## Volume per atom and density of crystals of space group C2/m that contain aluminium

The following table gives volume per atom and density for 10 crystals of space group C2/m that contain aluminium, as calculated by MACE 0.3.16 at the MACE-MPA-0 level. The mean atomic mass is not a calculated result. It follows from the chemical formula.

```
crystal	volume per atom (Å³)	mean atomic mass (u)	density (g/cm³)
Al7Cu	15.766	31.55	3.32
Al5Ga	16.667	34.11	3.40
Al6Ag	16.665	38.54	3.84
Sc7AlN8	11.154	28.36	4.22
YSc2AlN4	11.647	32.73	4.67
NbAl	17.013	59.94	5.85
YAlInN3	12.355	45.45	6.11
La2AlRuO6	11.994	50.19	6.95
AlPb	25.332	117.09	7.68
Al4Ir3	17.593	97.80	9.23
```

The data show a general tendency for mean atomic mass to increase as volume per atom increases. Al5Ga and La2AlRuO6 do not follow this tendency. The volume per atom of Al5Ga is larger (16.667 Å³ vs. 11.994 Å³), yet its mean atomic mass is lower than that of La2AlRuO6 (34.11 u vs. 50.19 u). For the 3 entries that contain nitrogen, the mean volume per atom is 11.719 Å³. It is 17.290 Å³ for all other entries. Volume per atom: maximum 25.332 Å³ for AlPb, minimum 11.154 Å³ for Sc7AlN8.